PET-OMAD-S calculations in UPET 0.3.1 give the transverse speed of sound and entropy at 298 K shown below for 10 crystals of three elements.

```
crystal   structure  transverse speed of sound (km/s)  entropy at 298 K (J/(K·mol of atoms))
Hf3TiN4       Pm-3m                             3.577                                  20.62
InAlSb2       P-4m2                             2.184                                  38.70
YSc3Ag4       Im-3m                             2.105                                  41.99
ZnBe3Se4      P-43m                             3.062                                  25.29
Sc3TlB        Pm-3m                             2.891                                  33.11
B6Sb5As          Cm                             3.433                                  20.93
VInO4          Cmcm                             2.982                                  19.78
Li4SeS       P4/mmm                             3.440                                  22.86
Na4Br3Cl      Pm-3m                             2.061                                  42.06
K4BrCl3       Pm-3m                             2.032                                  44.13
```

The transverse speed of sound spans from 2.032 km/s for K4BrCl3 to 3.577 km/s for Hf3TiN4. Crystals whose transverse speed of sound is higher tend to have a lower entropy at 298 K. This does not hold for Li4SeS and VInO4. Although Li4SeS has the higher transverse speed of sound (3.440 km/s against 2.982 km/s), its entropy at 298 K of 22.86 J/(K·mol of atoms) is higher than the 19.78 J/(K·mol of atoms) of VInO4.